**Lattice parameter a and formation energy of crystals of the CdI2 type**

Here we list lattice parameter a and formation energy for 10 crystals of the CdI2 type. The calculations used r2SCAN and were run in VASP. Note on mean atomic mass: it is derived from the formula alone.

| crystal | a (Å) | formation energy (eV/atom) | mean atomic mass (u) |
|---|---|---|---|
| Ga2Pb | 3.615 | 0.15 | 116 |
| Mg2Pb | 3.419 | -0.02 | 85 |
| Al2Cu | 2.822 | -0.10 | 39 |
| TiMo2 | 4.408 | -0.12 | 80 |
| CaSi2 | 3.877 | -0.41 | 32 |
| SrSi2 | 3.973 | -0.42 | 48 |
| BaSi2 | 4.054 | -0.42 | 64 |
| SrPb2 | 4.810 | -0.53 | 167 |
| CaGe2 | 4.013 | -0.53 | 62 |
| SrGe2 | 4.122 | -0.57 | 78 |

Sorting by lattice parameter a roughly reverses the order by formation energy. Crystals with a larger lattice parameter a mostly have a lower formation energy. The trend does not hold for TiMo2 and CaGe2. Lattice parameter a: 4.408 Å for TiMo2, 4.013 Å for CaGe2. Formation energy: -0.12 eV/atom for TiMo2, -0.53 eV/atom for CaGe2. So TiMo2 has the larger lattice parameter a, but its formation energy is higher. Ga2Pb and Al2Cu are another exception. Ga2Pb has the larger lattice parameter a (3.615 Å against 2.822 Å), but its formation energy is higher: 0.15 eV/atom against -0.10 eV/atom. Replacing one element by the next one down its group raises the lattice parameter a each time: CaSi2 3.877 Å, SrSi2 3.973 Å, BaSi2 4.054 Å. Of the crystals listed, 3 contain strontium. On average their lattice parameter a is 4.302 Å. The other crystals average 3.744 Å.